## Calculated densities of states near the Fermi level of crystals of space group P6_3/mmc

We calculate the densities of states near the Fermi level of 10 crystals of space group P6_3/mmc. We use LDA (VWN) and run the calculations in FLEUR MaX-R8.1. The table below shows the results. Before these calculations we relax all structures with r2SCAN. The column of mean atomic mass needs no calculation. The formula determines it.

```
crystal  DOS within 0.2 eV of the Fermi level (states/eV per atom)  mean atomic mass (u)
Li2AgP                                                         0.1                 38.18
Sc2Al                                                          1.4                 38.96
Zr2CO                                                          0.3                 52.61
Ni2Ge                                                          0.6                 63.34
Nb2GeC                                                         0.4                 67.61
Zr2SeC                                                         0.2                 68.36
Nb2InC                                                         0.5                 78.16
Nb2SnC                                                         0.4                 79.13
Nb2PbC                                                         0.5                101.26
Ag                                                             0.3                107.87
```

At the top of the density of states near the Fermi level scale stands Sc2Al, with 1.4 states/eV per atom. At the bottom stands Li2AgP, with 0.1 states/eV per atom. The mean atomic mass neither rises nor falls in any clear way with the density of states near the Fermi level here.